## Calculated lattice parameters c for crystals of space group P3_212

I ran PET-OMat-S calculations in UPET 0.3.1 for 9 crystals of space group P3_212 and collected their lattice parameters c in the table below. I did not calculate the mean atomic mass. It is fixed by the formula of each crystal.

| crystal | mean atomic mass (u) | c (Å) |
|---|---|---|
| AlMoSi | 50.34 | 6.6033 |
| AlMoGe | 65.19 | 6.6915 |
| TaSiC | 73.68 | 5.8448 |
| TiTaSi | 85.63 | 7.0633 |
| TaGaSi | 92.92 | 6.6822 |
| TaSiGe | 93.89 | 6.7040 |
| TaSiAs | 94.65 | 6.7832 |
| TaSiSn | 109.25 | 7.0310 |
| HfTaSi | 129.17 | 7.2582 |

Sorting by lattice parameter c roughly sorts by mean atomic mass too, since larger lattice parameters c tend to come with higher mean atomic masses. One pair that does not fit is TiTaSi (lattice parameter c 7.0633 Å, mean atomic mass 85.63 u) and TaSiGe (lattice parameter c 6.7040 Å, mean atomic mass 93.89 u). The lattice parameter c of TiTaSi is larger, and still its mean atomic mass is lower. The lattice parameter c ranges from 5.8448 Å for TaSiC to 7.2582 Å for HfTaSi.